Results for point defects in crystals that contain vanadium: maximum shift of a host atom, maximum atomic spin moment and outward shift of the neighbours

For each of 7 point defects in crystals that contain vanadium, the table lists the maximum shift of a host atom, maximum atomic spin moment and outward shift of the neighbours. These are computed values, obtained with rVV10 as implemented in the unnamed plane-wave code.

| crystal | crystal structure | defect | max. shift of a host atom (Å) | max. spin moment of an atom (μB) | mean outward shift of neighbours (Å) |
|---|---|---|---|---|---|
| VSnTe4 | P2/m | Sn vacancy, cell of 23 atoms | 0.610 | 1.4 | −0.271 |
| VPtSnS6 | Cm | S vacancy (next to 2 Sn and 1 V), cell of 26 atoms | 0.554 | 1.6 | 0.214 |
| VClO | Pmmn | V vacancy, +1.5% biaxial strain in the (001) plane, cell of 23 atoms | 0.242 | 1.2 | 0.165 |
| VMoTe3S | P3m1 | S-on-Mo antisite, cell of 24 atoms | 0.209 | 0.9 | 0.129 |
| V2Mo2Te7Se | P3m1 | Mo vacancy (site 1 of 2), cell of 35 atoms | 0.067 | 1.0 | −0.055 |
| VMoSe4 | P-6m2 | V-on-Mo antisite, cell of 24 atoms | 0.049 | 0.9 | −0.049 |
| NbVMo2S8 | P-6m2 | Nb-on-Mo antisite, cell of 36 atoms | 0.039 | 0.8 | 0.035 |

Crystals with a larger maximum shift of a host atom mostly have a larger maximum atomic spin moment as well. One exception is the Sn vacancy in VSnTe4. Its maximum shift of a host atom is larger than that of the S vacancy in VPtSnS6 (0.610 Å against 0.554 Å), and still its maximum atomic spin moment, at 1.4 μB, is smaller than that of the S vacancy in VPtSnS6, at 1.6 μB. The largest maximum shift of a host atom in the table belongs to the Sn vacancy in VSnTe4, at 0.610 Å. The smallest belongs to the Nb-on-Mo antisite in NbVMo2S8, at 0.039 Å. Averaged over the 4 crystals that contain molybdenum, the maximum shift of a host atom is 0.091 Å. The remaining crystals give a mean of 0.469 Å.